**Density of states near the Fermi level, change in volume per atom and distance to the site's neighbours, calculated for point defects in crystals that contain nitrogen**

The table lists the density of states near the Fermi level, change in volume per atom and distance to the site's neighbours of 11 point defects in crystals that contain nitrogen, calculated with PBEsol in VASP.

| crystal | crystal structure | defect | DOS within 0.4 eV of the Fermi level (states/eV per atom) | change in volume (%) | mean distance to neighbours (Å) |
|---|---|---|---|---|---|
| AlGa3As2N2 | P3m1 | 25% Te | 0.2 | 3.448 | 3.211 |
| Zr3CN2 | P-6m2 | Cl-doped, cell of 36 atoms | 0.3 | 1.785 | 2.492 |
| Zr2Hf5NbN8 | Pm | 12.5% O | 0.3 | 0.242 | 2.328 |
| Zr2TaNbN4 | Pmm2 | Pb-doped, cell of 32 atoms | 0.3 | 3.035 | 2.418 |
| Ti4BS2N | P-3m1 | As-doped, cell of 32 atoms | 0.4 | 4.623 | 2.394 |
| Cu2NF | P-4m2 | 25% O | 0.4 | -2.935 | 2.020 |
| MoN | P6_3/mmc | Ce-doped, cell of 32 atoms | 0.4 | 2.911 | 2.340 |
| Ti2NbN3 | Pmmm | 8.33% C | 0.4 | 0.460 | 2.108 |
| WMo3N4 | P-6m2 | 6.25% S | 0.4 | 2.772 | 2.301 |
| VMoN2 | P3m1 | 25% Fe | 0.5 | 0.477 | 2.117 |
| Sr2N | R-3m | 25% B | 0.7 | 6.176 | 2.751 |

- The change in volume per atom of Sr2N with 25% B is the largest in the table, at 6.176 %, and that of Cu2NF with 25% O the smallest, at -2.935 %.
- Where the change in volume per atom is larger, the distance to the site's neighbours is mostly larger too.
- As-doped Ti4BS2N and Cl-doped Zr3CN2 run against this: As-doped Ti4BS2N has the larger change in volume per atom (4.623 % against 1.785 %), yet its distance to the site's neighbours is smaller, 2.394 Å against 2.492 Å.